For 10 crystals of four elements, the effective hole mass and band gap were computed at the RPBE level with SIESTA 5.4.2. The results are collected in the table. The geometries used here had been relaxed with PBEsol. The column of mean atomic masses is taken from the formulas and does not stem from the calculations.

| crystal | structure | mean atomic mass (u) | hole mass (mₑ) | band gap (eV) |
|---|---|---|---|---|
| Ba2WPbO6 | I4/m | 76.17 | 0.42 | 2.06 |
| KBi4IO6 | P6/mmm | 91.49 | 1.53 | 2.04 |
| Al2Ga3InN6 | Cm | 38.50 | 0.62 | 1.96 |
| Mg4Cd4Te7Se | P3m1 | 94.94 | 0.35 | 1.51 |
| Hg3AsSe4I | P6_3mc | 124.39 | 1.11 | 1.50 |
| AlGaInN3 | Cm | 42.26 | 0.49 | 1.40 |
| AlGa6As4P3 | R3m | 59.85 | 0.20 | 1.19 |
| ScGa3In2N6 | P3m1 | 47.32 | 0.54 | 0.87 |
| Ga3In2BN6 | P3m1 | 44.47 | 0.42 | 0.84 |
| BaAl2SnO6 | R32 | 40.60 | 1.15 | 0.40 |

For these crystals, the mean atomic mass cannot be judged from the effective hole mass, as no clear trend is seen.